### Results for films that contain aluminium: ionisation energy and minimum direct gap

Listed are 9 films that contain aluminium with their ionisation energy and minimum direct gap, as calculated in VASP 6.6.1 with HSE06. Relaxation of the structures had been done with PBEsol, ahead of the calculations listed here.

| crystal | crystal structure | film | ionisation energy (eV) | minimum direct gap (eV) |
|---|---|---|---|---|
| Al4C3(11-20) | R-3m | 5.0 Å | 5.07 | 1.07 |
| InAlSb2(11-20) | R3m | 6.7 Å | 5.12 | 0.80 |
| Al2GaSb3(11-20) | P3m1 | 8.7 Å | 5.18 | 1.70 |
| AlSb(110) | – | 13 Å, Sb at the surface | 5.26 | 1.88 |
| AlBN2(11-20) | P3m1 | 4.3 Å | 5.73 | 3.18 |
| InAlN2(110) | I-42d | 5.0 Å | 5.76 | 1.88 |
| AlAs(110) | – | 8 Å, As at the surface | 5.86 | 2.35 |
| AlN(110) | zinc blende | 9.3 Å | 6.56 | 4.15 |
| LiAlH4(110) | P-43m | 11.3 Å | 7.92 | 5.03 |

The minimum direct gap ranged from 0.80 eV for InAlSb2(11-20) to 5.03 eV for LiAlH4(110). A tendency showed between ionisation energy and minimum direct gap: the two mostly rose together. The comparison of InAlSb2(11-20) with Al4C3(11-20) ran the other way. With 5.12 eV against 5.07 eV, InAlSb2(11-20) had the higher ionisation energy, yet its minimum direct gap of 0.80 eV was smaller than the 1.07 eV of Al4C3(11-20).